## Calculated transverse speed of sound and lattice thermal conductivity at 300 K for crystals that contain germanium

I ran PET-OMat-S calculations in UPET 0.3.1 on 15 crystals that contain germanium to get their transverse speed of sound and lattice thermal conductivity at 300 K. The table gives the results.

```json
[
  {"crystal": "SiGe (zinc blende)", "transverse speed of sound (km/s)": 3.739, "lattice thermal conductivity at 300 K (W/(m K))": 114.8},
  {"crystal": "Si7Ge (P-43m)", "transverse speed of sound (km/s)": 4.673, "lattice thermal conductivity at 300 K (W/(m K))": 62.9},
  {"crystal": "Si3Ge5 (P-43m)", "transverse speed of sound (km/s)": 3.496, "lattice thermal conductivity at 300 K (W/(m K))": 58.8},
  {"crystal": "MgGeN2 (I-42d)", "transverse speed of sound (km/s)": 4.332, "lattice thermal conductivity at 300 K (W/(m K))": 52.5},
  {"crystal": "Si4Ge (C2/m)", "transverse speed of sound (km/s)": 4.420, "lattice thermal conductivity at 300 K (W/(m K))": 51.1},
  {"crystal": "SiGe3 (P-4m2)", "transverse speed of sound (km/s)": 3.286, "lattice thermal conductivity at 300 K (W/(m K))": 47.1},
  {"crystal": "TiPdGe (half-Heusler)", "transverse speed of sound (km/s)": 2.788, "lattice thermal conductivity at 300 K (W/(m K))": 23.2},
  {"crystal": "TiNiGe (half-Heusler)", "transverse speed of sound (km/s)": 3.448, "lattice thermal conductivity at 300 K (W/(m K))": 19.4},
  {"crystal": "HfPdGe (half-Heusler)", "transverse speed of sound (km/s)": 2.284, "lattice thermal conductivity at 300 K (W/(m K))": 14.3},
  {"crystal": "HfGeO4 (Pmn2_1)", "transverse speed of sound (km/s)": 3.788, "lattice thermal conductivity at 300 K (W/(m K))": 10.3},
  {"crystal": "ZrGeO4 (Pmn2_1)", "transverse speed of sound (km/s)": 4.309, "lattice thermal conductivity at 300 K (W/(m K))": 7.6},
  {"crystal": "GeO2 (P3_221)", "transverse speed of sound (km/s)": 2.617, "lattice thermal conductivity at 300 K (W/(m K))": 7.2},
  {"crystal": "ZnCu2GeSe4 (I-4)", "transverse speed of sound (km/s)": 2.282, "lattice thermal conductivity at 300 K (W/(m K))": 4.9},
  {"crystal": "Hg2GeSnAs4 (I-4)", "transverse speed of sound (km/s)": 1.824, "lattice thermal conductivity at 300 K (W/(m K))": 1.0},
  {"crystal": "Ag2GeTe3 (Cmc2_1)", "transverse speed of sound (km/s)": 1.425, "lattice thermal conductivity at 300 K (W/(m K))": 0.7}
]
```

Crystals with a higher transverse speed of sound mostly have a higher lattice thermal conductivity at 300 K as well, though not without exceptions. An exception I find is ZrGeO4, whose transverse speed of sound (4.309 km/s) is higher than that of SiGe3 (3.286 km/s) while its lattice thermal conductivity at 300 K (7.6 W/(m K)) is lower than that of SiGe3 (47.1 W/(m K)). Another case that does not fit is Si4Ge compared with SiGe. The transverse speed of sound of Si4Ge is higher (4.420 km/s for Si4Ge, 3.739 km/s for SiGe), while its lattice thermal conductivity at 300 K is lower (51.1 W/(m K) for Si4Ge, 114.8 W/(m K) for SiGe). The 5 crystals that contain silicon have a mean lattice thermal conductivity at 300 K of 66.9 W/(m K), the others one of 14.1 W/(m K). SiGe has the highest lattice thermal conductivity at 300 K in the table, 114.8 W/(m K), and Ag2GeTe3 the lowest, 0.7 W/(m K). SiGe and HfGeO4 are almost equal in transverse speed of sound, at 3.739 km/s and 3.788 km/s. Their lattice thermal conductivities at 300 K, 114.8 W/(m K) and 10.3 W/(m K), are not.